# Computed formation energy, density, elastic constant C11 and elastic constant C12 of crystals that contain aluminium

The formation energy, density, elastic constant C11 and elastic constant C12 of 11 crystals that contain aluminium were determined by LDA calculations in VASP and are presented below.

```
crystal      structure  formation energy (eV/atom)  density (g/cm³)  C11 (GPa)  C12 (GPa)
Sc2AlN3          P-3m1                      −2.027              4.4        475      133.1
AlOs2Mo        Heusler                      −0.137             14.9        444      249.7
ScAl2GaO6           R3                      −3.258              4.7        416      187.2
YAl3N4           Pm-3m                      −1.295              4.6        410      130.0
Al5AgWMo        P4/mmm                      −0.099              7.3        257      164.9
ScAlCu2O4        P-3m1                      −2.483              5.0        247       85.2
Al3AsP2          I-4m2                      −0.554              2.9        154       36.0
Al2AsP            P3m1                      −0.528              3.1        145       57.7
Al2Ga2InAs5        R3m                      −0.336              4.9        129       44.4
AlGaIn2Sb4       P-4m2                      −0.094              5.5         91       23.6
NaAlSeS            R3m                      −0.964              2.7         59       29.6
```

Of all entries, Sc2AlN3 shows the highest elastic constant C11, 475 GPa, whereas the elastic constant C11 of NaAlSeS, 59 GPa, is the lowest. The elastic constant C12 generally follows the elastic constant C11, being higher in crystals whose elastic constant C11 is higher. One departure from the trend concerns Sc2AlN3 and ScAl2GaO6: the elastic constant C11 of Sc2AlN3 is higher (475 GPa versus 416 GPa), yet its elastic constant C12 (133.1 GPa) is lower than that of ScAl2GaO6 (187.2 GPa).